For 9 point defects in crystals that contain germanium, the change in volume per atom, distance to the site's neighbours and substitution energy were calculated with PBE, using CP2K 2026.2. The values are collected below.

\begin{tabular}{lrrrrr}
\hline
crystal & crystal structure & defect & change in volume (\%) & mean distance to neighbours (Å) & substitution energy (eV) \\
\hline
GeSn & zinc blende & Ga-doped, cell of 32 atoms & -1.5 & 2.53 & -0.1 \\
SiGe5 & R3 & Ga-doped, cell of 24 atoms & 0.5 & 2.48 & 0.0 \\
Ge15Sn & Cm & P-doped, cell of 32 atoms & -0.4 & 2.47 & 0.4 \\
Si2Ge & P3m1 & Ga-doped, cell of 24 atoms & 0.7 & 2.44 & 0.3 \\
Si2Ge5Sn & P3m1 & Ga-doped, cell of 32 atoms & -1.8 & 2.44 & -0.3 \\
SiGe & Imm2 & N-doped, −1\% biaxial strain in the (001) plane, cell of 32 atoms & -4.6 & 2.22 & 0.5 \\
Si3Ge5 & P-43m & N-doped, cell of 32 atoms & -3.1 & 2.15 & 1.9 \\
Hf2GeSnO8 & Immm & Sc-doped, cell of 36 atoms & 0.1 & 2.11 & 2.7 \\
Si3Ge3N8 & Pm & In-doped, cell of 28 atoms & 3.7 & 2.05 & 3.1 \\
\hline
\end{tabular}

No crystal here has a distance to the site's neighbours above that of Ga-doped GeSn, which is 2.53 Å, and none has one below that of In-doped Si3Ge3N8, which is 2.05 Å. Sorting by substitution energy roughly sorts by distance to the site's neighbours as well, but in the opposite direction. This does not hold for Ga-doped SiGe5 against Ga-doped Si2Ge5Sn. With 0.0 eV its substitution energy is higher than the −0.3 eV of Ga-doped Si2Ge5Sn, but its distance to the site's neighbours is larger: 2.48 Å compared with 2.44 Å. For these energies, the defects are taken as neutral and the atoms are exchanged with the pure elements.